For 9 crystals of four elements, birefringence and electronic permittivity as calculated with EV93 using VASP. Geometries come from a relaxation with r2SCAN.

<table>
<tr><th>crystal</th><th>structure</th><th>birefringence, extraordinary less ordinary index</th><th>electronic relative permittivity</th></tr>
<tr><td>Al2CuAgO4</td><td>P-6m2</td><td>-0.1888</td><td>5.47</td></tr>
<tr><td>SrCa3Nb2O9</td><td>P-3m1</td><td>-0.1785</td><td>3.84</td></tr>
<tr><td>Sc2CuAgO4</td><td>P-6m2</td><td>-0.1183</td><td>5.64</td></tr>
<tr><td>Ba3SrNb2O9</td><td>P-3m1</td><td>-0.0988</td><td>4.40</td></tr>
<tr><td>La2CdSiO6</td><td>R-3</td><td>-0.0712</td><td>4.74</td></tr>
<tr><td>La2ZnSiO6</td><td>R-3</td><td>-0.0315</td><td>4.83</td></tr>
<tr><td>Ti2SiGeO8</td><td>I-4m2</td><td>-0.0196</td><td>5.78</td></tr>
<tr><td>La2MgSiO6</td><td>R-3</td><td>-0.0167</td><td>4.64</td></tr>
<tr><td>CuBC4N4</td><td>P-43m</td><td>0.0000</td><td>3.17</td></tr>
</table>

Ti2SiGeO8 tops the table in electronic permittivity with 5.78, and CuBC4N4 comes last with 3.17. Electronic permittivity and birefringence show no clear relation in this table.